## Crystals of space group I4_1/amd: lattice thermal conductivity at 300 K and heat capacity at 300 K

We calculate the lattice thermal conductivity at 300 K and heat capacity at 300 K of 9 crystals of space group I4_1/amd with PBEsol in VASP 6.6.1 and collect the values in the table below. Unlike the other columns, the mean atomic mass follows directly from the formula.

```
crystal,lattice thermal conductivity at 300 K (W/(m K)),isobaric heat capacity at 300 K (J/(K·mol of atoms)),mean atomic mass (u)
GeO2,31.3,17.66,35
Si2Sn,36.8,23.60,58
ZrO2,11.5,19.16,41
ZrSiO4,20.3,16.83,31
LuPO4,14.5,16.83,45
YVO4,8.3,18.63,34
SnO2,19.7,18.95,50
SiGe2,52.9,22.16,58
HfO2,16.2,19.09,70
```

The mean heat capacity at 300 K is 20.86 J/(K·mol of atoms) for the 3 crystals that contain silicon and 18.39 J/(K·mol of atoms) for all others. In most pairs of crystals, the one with the higher mean atomic mass also has the higher heat capacity at 300 K. LuPO4 and YVO4 go against this tendency: LuPO4 has the higher mean atomic mass (45 u against 34 u), yet its heat capacity at 300 K is lower (16.83 J/(K·mol of atoms) against 18.63 J/(K·mol of atoms)).